## Calculated ionisation energy, electron affinity and mean nearest-neighbour distance of films with (110) faces

The table below lists the ionisation energy, electron affinity and mean nearest-neighbour distance of 14 films with (110) faces. All values were calculated with r2SCAN using the unnamed code.

```
crystal            crystal structure                     film  ionisation energy (eV)  electron affinity (eV)  mean nearest-neighbour distance (Å)
SrF2(110)                   fluorite                   10.2 Å                     6.8                    0.51                               2.4515
ScN(110)                 zinc blende                    6.8 Å                     3.7                    1.85                               2.0351
BaSe(110)                  rock salt                    6.9 Å                     3.7                    2.21                               3.2535
ThSiO4(110)                 I4_1/amd                   10.1 Å                     7.3                    2.53                               1.7534
SrGeF6(110)                    Fm-3m                    8.9 Å                     8.1                    2.57                               1.8678
CaMgGe(110)             half-Heusler                   19.2 Å                     3.7                    2.88                               2.8689
Si2N2O(110)                   Cmc2_1                    4.7 Å                     7.0                    3.02                               1.6266
LaNiBi(110)             half-Heusler                   11.7 Å                     3.4                    3.22                               2.6917
SiO2(110)                     rutile                    9.0 Å                     8.1                    3.62                               1.7278
Th5Si5Se4O16(110)                  –  13 Å, Se at the surface                     5.7                    3.74                               1.8462
InAs(110)                zinc blende                   15.1 Å                     5.1                    4.30                               2.6308
GaP(110)                 zinc blende                   13.6 Å                     5.5                    4.31                               2.3410
ThBaTe4(110)                    C2/m                   17.1 Å                     4.7                    4.71                               3.1184
NbVO4(110)                    I4_1md                    4.7 Å                     5.6                    4.77                               1.8612
```

The mean nearest-neighbour distance ranges from 1.6266 Å for Si2N2O(110) to 3.2535 Å for BaSe(110). Crystals with a higher ionisation energy tend to have a smaller mean nearest-neighbour distance. The tendency does not hold for InAs(110) and ScN(110). Here InAs(110) has the higher ionisation energy (5.1 eV, against 3.7 eV for ScN(110)), but its mean nearest-neighbour distance, 2.6308 Å, is larger than the 2.0351 Å found for ScN(110).